**A table of computed band gap, volume per atom and effective electron mass for crystals that contain phosphorus**

We calculated the band gap, volume per atom and effective electron mass of 12 crystals that contain phosphorus with revPBE. The runs were done in GPAW 26.7.0. The table below collects the results. The mean atomic mass follows from the composition. It is not an output of the calculations.

| crystal | mean atomic mass (u) | band gap (eV) | volume per atom (Å³) | electron mass (mₑ) |
|---|---|---|---|---|
| Li2TaPO6 (R3) | 32.18 | 3.463 | 9.4 | 1.100 |
| B2PN (P3m1) | 16.65 | 0.566 | 9.0 | 0.426 |
| AlP (zinc blende) | 28.98 | 1.720 | 21.2 | 0.336 |
| LaPb2PO6 (Fm-3m) | 68.03 | 2.118 | 14.0 | 0.328 |
| LiMgP (half-Heusler) | 20.74 | 1.614 | 18.5 | 0.324 |
| GaBP2 (P3m1) | 35.62 | 0.403 | 16.6 | 0.323 |
| Al2GaB3P3N3 (P31m) | 24.25 | 0.942 | 12.0 | 0.276 |
| AlGa2B3P3N3 (P31m) | 27.82 | 0.653 | 12.2 | 0.257 |
| GaAlP2 (P3m1) | 39.66 | 1.520 | 21.5 | 0.151 |
| AlGaInP3 (Imm2) | 50.74 | 1.339 | 23.1 | 0.121 |
| GaP (zinc blende) | 50.35 | 1.411 | 21.7 | 0.093 |
| Ga8As3P5 (Pm) | 58.59 | 0.814 | 22.7 | 0.065 |

Crystals with a larger effective electron mass tend to have a smaller volume per atom. The trend is not strict. Compare AlP with Al2GaB3P3N3. The effective electron mass is larger for AlP (0.336 mₑ against 0.276 mₑ). The volume per atom is larger for AlP (21.2 Å³ against 12.0 Å³).

With revPBE, calculated band gaps tend to fall below measured values.